Debye temperature and shear modulus for a set of crystals of space group Fdd2

This table contains 9 crystals of space group Fdd2. Their Debye temperature and shear modulus were computed with MACE-MPA-0 in MACE.

```
crystal	elastic Debye temperature (K)	shear modulus (GPa)
ZrP2S6	134.47	3.41
HfP2S6	138.40	4.53
NaBiTe2	142.36	11.60
Sr3Sb4	167.33	13.77
PdPtSi4	368.22	54.84
WSiGe	458.31	123.73
ZrHfN2	546.84	147.92
VSiGe	593.31	114.15
WMo3N4	681.59	215.04
```

The Debye temperature ranges from 134.47 K for ZrP2S6 to 681.59 K for WMo3N4. A general tendency is observed for the Debye temperature and the shear modulus to rise together. An exception is formed by VSiGe and WSiGe: VSiGe has the higher Debye temperature (593.31 K against 458.31 K), yet its shear modulus is lower (114.15 GPa against 123.73 GPa).